**Calculated formation energy, density and Poisson's ratio of crystals of space group Amm2**

This table covers 13 crystals of space group Amm2. For each one it gives the formation energy, density and Poisson's ratio. We calculated these with r2SCAN, using the unnamed plane-wave code.

| crystal | formation energy (eV/atom) | density (g/cm³) | Poisson's ratio |
|---|---|---|---|
| Ta2MoCN2 | −0.889 | 12.2 | 0.25 |
| In4As3P | −0.383 | 5.3 | 0.29 |
| Al4SiSnO10 | −2.869 | 4.3 | 0.29 |
| Al2In2Sb3As | −0.286 | 4.9 | 0.27 |
| Ta5V3N8 | −1.246 | 12.3 | 0.23 |
| AlInBi2 | 0.109 | 8.2 | 0.27 |
| Ta5Mo3N8 | −0.887 | 13.0 | 0.27 |
| ZrTiAl4O10 | −3.328 | 4.0 | 0.30 |
| MgTa2O6 | −2.895 | 5.2 | 0.37 |
| Ti3SiN2 | −1.116 | 4.1 | 0.40 |
| HfTi3N2 | −1.415 | 7.4 | 0.27 |
| Mg2ZnCdO4 | −2.077 | 4.5 | 0.38 |
| Zr3Ta5N8 | −1.449 | 12.1 | 0.25 |

In most cases, a higher density goes with a lower Poisson's ratio. There may be exceptions. The trend does not hold for Ta5Mo3N8 and Zr3Ta5N8. Ta5Mo3N8 has a density of 13.0 g/cm³ and Zr3Ta5N8 one of 12.1 g/cm³. Still, the Poisson's ratio of Ta5Mo3N8 is higher: 0.27 against 0.25. For density, In4As3P and MgTa2O6 are almost equal (5.3 g/cm³ and 5.2 g/cm³). For Poisson's ratio, they are clearly apart (0.29 and 0.37).